A table of elastic constant C13, lattice parameter c and mean nearest-neighbour distance for crystals of space group R-3c

This table lists the elastic constant C13, lattice parameter c and mean nearest-neighbour distance of 10 crystals of space group R-3c. The values were calculated with SevenNet-0 in SevenNet 0.13.0.

\begin{tabular}{lrrr}
\hline
crystal & C13 (GPa) & c (Å) & mean nearest-neighbour distance (Å) \\
\hline
CuBiO3 & 70 & 15.802 & 1.95 \\
TiZnO3 & 130 & 13.650 & 1.96 \\
NbCuO3 & 157 & 14.444 & 2.00 \\
LiNbO3 & 85 & 13.899 & 2.01 \\
LaAlO3 & 95 & 13.182 & 2.04 \\
LuYO3 & 67 & 14.281 & 2.19 \\
Ca4HfO6 & 47 & 11.492 & 2.19 \\
Rb3AgO2 & 15 & 15.660 & 2.46 \\
NiAu2Sn3 & 67 & 16.293 & 2.73 \\
AgAu2Sn3 & 61 & 17.564 & 2.89 \\
\hline
\end{tabular}

- Crystals with a larger mean nearest-neighbour distance tend to have a lower elastic constant C13. This is a general trend and not a strict rule.
- One exception can be seen when NiAu2Sn3 is compared with Ca4HfO6. NiAu2Sn3 has the larger mean nearest-neighbour distance, 2.73 Å against 2.19 Å. But its elastic constant C13 is higher, 67 GPa against 47 GPa.
- Likewise, NbCuO3 and CuBiO3 go against the tendency. The mean nearest-neighbour distance is larger for NbCuO3 (2.00 Å) than for CuBiO3 (1.95 Å). The elastic constant C13 of NbCuO3 (157 GPa) is nevertheless higher than that of CuBiO3 (70 GPa).